We calculated the density and mean nearest-neighbour distance of 7 crystals that contain niobium with TPSS, using VASP, and the results are given below.

```
crystal        structure  density (g/cm³)  mean nearest-neighbour distance (Å)
Sr2NbBiO6           Pmm2            5.513                                2.099
HfTiTaNbO8          Cmm2            7.288                                2.025
NbAs              I4_1md            7.878                                2.630
NbN              WC type            8.130                                2.235
Nb4CN3              Pmm2            8.164                                2.203
NbFeSb      half-Heusler            8.668                                2.563
TaNbVN3               P3            9.241                                2.033
```

Across the table, the mean nearest-neighbour distance gave no clear indication of the density.